**Calculated density, band gap, maximum zone-centre phonon frequency without LO shift and minimum optical phonon frequency for crystals of space group P6_3/mmc**

This table covers 7 crystals of space group P6_3/mmc. The columns give density, band gap, maximum zone-centre phonon frequency without LO shift and minimum optical phonon frequency, calculated with vdW-DF-cx using SIESTA.

\begin{tabular}{lrrrr}
\hline
crystal & density (g/cm³) & band gap (eV) & max. phonon at Γ, no LO shift (cm⁻¹) & min. optical phonon at Γ (cm⁻¹) \\
\hline
Na2MgCd & 2.8 & 0.00 & 213.8 & 58.2 \\
TaSn & 9.2 & 0.00 & 231.7 & -48.4 \\
Na2MgHg & 4.5 & 0.00 & 239.7 & 16.2 \\
MgCuSb & 5.7 & 0.00 & 255.1 & -103.6 \\
TiSn & 5.2 & 0.00 & 270.8 & 14.8 \\
InS & 4.6 & 0.74 & 294.0 & 27.7 \\
InCuO2 & 6.2 & 0.23 & 694.0 & 35.6 \\
\hline
\end{tabular}

For the maximum zone-centre phonon frequency without LO shift, Na2MgCd marks the low end of the table and InCuO2 the high end. Crystals with a larger band gap mostly have a higher maximum zone-centre phonon frequency without LO shift as well. The tendency does not hold for InS and InCuO2. InS has a larger band gap (0.74 eV vs. 0.23 eV). Its maximum zone-centre phonon frequency without LO shift is nonetheless lower (294.0 cm⁻¹ vs. 694.0 cm⁻¹). Imaginary phonon frequencies appear in the table with a negative sign. Where they occur, the structure is not stable in its present form.